**Mean nearest-neighbour distance and net spin moment per atom in single layers**

This table covers 11 single layers. It shows mean nearest-neighbour distance and net spin moment per atom. Each value is a PBE result from SIESTA 5.4.2.

```json
[
  {"crystal": "CoC2S2N2", "mean nearest-neighbour distance (Å)": 1.427, "net moment per atom (μB)": 0.14},
  {"crystal": "NiPS3", "mean nearest-neighbour distance (Å)": 2.154, "net moment per atom (μB)": 0.40},
  {"crystal": "ZnNiPCl", "mean nearest-neighbour distance (Å)": 2.291, "net moment per atom (μB)": 0.43},
  {"crystal": "CrCo3S4Br4", "mean nearest-neighbour distance (Å)": 2.329, "net moment per atom (μB)": 0.25},
  {"crystal": "NbFeS4", "mean nearest-neighbour distance (Å)": 2.351, "net moment per atom (μB)": 0.00},
  {"crystal": "Nb2CrS6", "mean nearest-neighbour distance (Å)": 2.406, "net moment per atom (μB)": 0.38},
  {"crystal": "CrSBr", "mean nearest-neighbour distance (Å)": 2.433, "net moment per atom (μB)": 1.00},
  {"crystal": "NiBr2", "mean nearest-neighbour distance (Å)": 2.552, "net moment per atom (μB)": 0.67},
  {"crystal": "CrGeTe3", "mean nearest-neighbour distance (Å)": 2.643, "net moment per atom (μB)": 0.60},
  {"crystal": "MnFeBr4", "mean nearest-neighbour distance (Å)": 2.665, "net moment per atom (μB)": 1.50},
  {"crystal": "MnBi2Te4", "mean nearest-neighbour distance (Å)": 3.018, "net moment per atom (μB)": 0.71}
]
```

In most cases, the net spin moment per atom is larger when the mean nearest-neighbour distance is larger. This is a tendency, not a law. NbFeS4 goes against this. Its mean nearest-neighbour distance is larger than that of NiPS3, 2.351 Å against 2.154 Å. Yet its net spin moment per atom is smaller: 0.00 μB against 0.40 μB.

Compare Nb2CrS6 with CrSBr. Their mean nearest-neighbour distance values, 2.406 Å and 2.433 Å, nearly match. Their net spin moment per atom values, 0.38 μB and 1.00 μB, clearly do not. Split the table in two. The 4 crystals that contain bromine average 0.85 μB in net spin moment per atom, the others 0.38 μB.